**Band gaps calculated for crystals that contain germanium**

VASP calculations at the B3LYP level were carried out for 17 crystals that contain germanium, and the resulting band gaps are tabulated below. Prior to these calculations, all structures were relaxed using PBE. The mean atomic mass is not a result of the calculations but follows directly from the formula.

```
crystal                    mean atomic mass (u)  band gap (eV)
TiGeO3 (cubic perovskite)                  33.7            3.6
Si3Ge5 (P-43m)                             55.9            1.3
SiGe (zinc blende)                         50.4            1.8
ZrHfSiGeO8 (Pmmm)                          41.5            3.3
Cd2GeSnO6 (R3)                             51.2            2.6
SiGeSn (Cm)                                73.1            0.9
SiGeO4 (C222_1)                            27.5            6.4
SiGe (P6_3mc)                              50.4            1.4
GeSnO3 (cubic perovskite)                  47.9            3.3
Sc2GeTe2Se2 (Imm2)                         82.2            1.5
Ge4SeS7 (R3m)                              49.5            1.2
Si2GeO6 (C222)                             25.0            6.6
GeSnBi2Sb2Te8 (P2)                        133.8            0.9
Ge2N2O (Cmc2_1)                            37.9            4.4
Ca9GeSn2O3 (P-3m1)                         47.9            0.9
Si3Ge (P-4m2)                              39.2            1.6
SiGe7 (P-43m)                              67.1            0.9
```

The band gap is mostly smaller where the mean atomic mass is higher. This tendency is not followed by Sc2GeTe2Se2 and Ca9GeSn2O3. Although Sc2GeTe2Se2 has the higher mean atomic mass (82.2 u against 47.9 u), its band gap is larger (1.5 eV against 0.9 eV). The tendency is likewise not followed by Cd2GeSnO6 and Ge4SeS7. The higher mean atomic mass is found for Cd2GeSnO6 (51.2 u, compared with 49.5 u for Ge4SeS7), while the band gap of Cd2GeSnO6, 2.6 eV, is larger than that of Ge4SeS7, 1.2 eV. A mean band gap of 3.9 eV is found for the 8 crystals that contain oxygen, compared with 1.3 eV for the remainder.